Here we consider 7 crystals that contain boron and report their width of the top valence band and minimum direct gap, which were calculated at the PBE level with the unnamed code.

| crystal | structure | top valence band width (eV) | minimum direct gap (eV) |
|---|---|---|---|
| BAs | zinc blende | 5.07 | 3.2 |
| BP | P4_2/mnm | 3.62 | 1.4 |
| BN | wurtzite | 5.37 | 8.2 |
| BP | zinc blende | 5.43 | 3.4 |
| BiB | zinc blende | 4.05 | 0.1 |
| BAs | P4_2/mnm | 3.42 | 1.2 |
| BN | zinc blende | 6.45 | 8.8 |

The width of the top valence band ranges from 3.42 eV for BAs (P4_2/mnm) to 6.45 eV for BN (zinc blende). Crystals with a larger minimum direct gap tend to have a larger width of the top valence band as well.

An example of an exception is provided by BP (P4_2/mnm) and BiB. The minimum direct gap is larger for BP (P4_2/mnm) (1.4 eV) than for BiB (0.1 eV), but the width of the top valence band is smaller for BP (P4_2/mnm), at 3.62 eV against 4.05 eV. The series BN (zinc blende) 6.45 eV, BP (zinc blende) 5.43 eV, BAs (zinc blende) 5.07 eV shows the width of the top valence band falling at every step as one element descends its group.